**Computed density and volume per atom across crystals that contain platinum**

Set: 8 crystals that contain platinum. Quantities: density and volume per atom. Source: r2SCAN calculations in VASP 6.6.1. The column of mean atomic mass needs no calculation. The formula fixes it.

```json
[
  {"crystal": "Ni2PtSi3Ge3", "structure": "Amm2", "density (g/cm³)": 7.6, "volume per atom (Å³)": 15.0, "mean atomic mass (u)": 68.3},
  {"crystal": "PtGeO2", "structure": "R-3m", "density (g/cm³)": 10.1, "volume per atom (Å³)": 12.3, "mean atomic mass (u)": 74.9},
  {"crystal": "LiCd2Pt", "structure": "Heusler", "density (g/cm³)": 10.3, "volume per atom (Å³)": 17.2, "mean atomic mass (u)": 106.7},
  {"crystal": "NiPtGe2", "structure": "Pm", "density (g/cm³)": 11.1, "volume per atom (Å³)": 14.9, "mean atomic mass (u)": 99.8},
  {"crystal": "CoPtO2", "structure": "R-3m", "density (g/cm³)": 11.6, "volume per atom (Å³)": 10.3, "mean atomic mass (u)": 71.5},
  {"crystal": "NiPd3Pt2SiGe2", "structure": "Pm", "density (g/cm³)": 12.0, "volume per atom (Å³)": 14.4, "mean atomic mass (u)": 104.6},
  {"crystal": "PtO", "structure": "P4_2/mmc", "density (g/cm³)": 13.5, "volume per atom (Å³)": 13.0, "mean atomic mass (u)": 105.5},
  {"crystal": "TaPtIrW", "structure": "Pmm2", "density (g/cm³)": 20.1, "volume per atom (Å³)": 15.6, "mean atomic mass (u)": 188.0}
]
```

The density is highest for TaPtIrW and lowest for Ni2PtSi3Ge3. The two values are 20.1 g/cm³ and 7.6 g/cm³. In most cases, where the mean atomic mass is higher, the density is higher.

Compare LiCd2Pt and CoPtO2. LiCd2Pt has the higher mean atomic mass, 106.7 u against 71.5 u. Its density, 10.3 g/cm³, is still lower than the 11.6 g/cm³ of CoPtO2. LiCd2Pt has a higher mean atomic mass than CoPtO2. Its volume per atom is larger, 17.2 Å³ against 10.3 Å³. Since density is mass over volume per atom, LiCd2Pt ends up less dense. Among the 4 crystals that contain germanium, the mean density is 10.2 g/cm³. Among the others it is 13.9 g/cm³.